**Table of minimum direct gaps for crystals that contain oxygen**

Here are 17 crystals that contain oxygen with their minimum direct gaps. The values come from AM05 calculations run in Quantum ESPRESSO 7.5. Structures: relaxed earlier with PBE, then used as they were. The mean atomic mass column isn't a calculated result. It follows directly from the formula.

```
crystal    structure  minimum direct gap (eV)  mean atomic mass (u)
HfSiO4      I4_1/amd                     5.71                    45
ZrHfO4         P-4m2                     4.29                    56
ZrO2        I4_1/amd                     4.05                    41
ZrO2        P4_2/nmc                     4.05                    41
YScO3           P3m1                     3.92                    36
YTaO4         P2_1/c                     3.82                    56
Ba2ZrHfO6      Fm-3m                     3.28                    64
HfPbO3          P4mm                     2.63                    87
YNbO4          P-4m2                     2.05                    41
TaSbO5            Pm                     1.71                    55
SnSiO4          Cmmm                     1.71                    35
SnPbO3          P4mm                     1.70                    75
NaBiO2          R-3m                     1.51                    66
ScBi3O6        P-3m1                     1.39                    77
ZrSiO4          Cmmm                     1.33                    31
ZnRh2O4       spinel                     0.76                    48
CrMoTeO9        Amm2                     0.50                    35
```

- Of all the crystals here, CrMoTeO9 has the smallest minimum direct gap, 0.50 eV, and HfSiO4 the largest, 5.71 eV.
- Within this table, knowing the minimum direct gap doesn't help much in guessing the mean atomic mass.
- 4 of the crystals contain hafnium. Their minimum direct gap averages 3.98 eV, while the others come to 2.19 eV.
- A similar minimum direct gap doesn't mean a similar mean atomic mass. SnSiO4 has 1.71 eV and SnPbO3 has 1.70 eV, but their mean atomic mass comes out at 35 u and 75 u.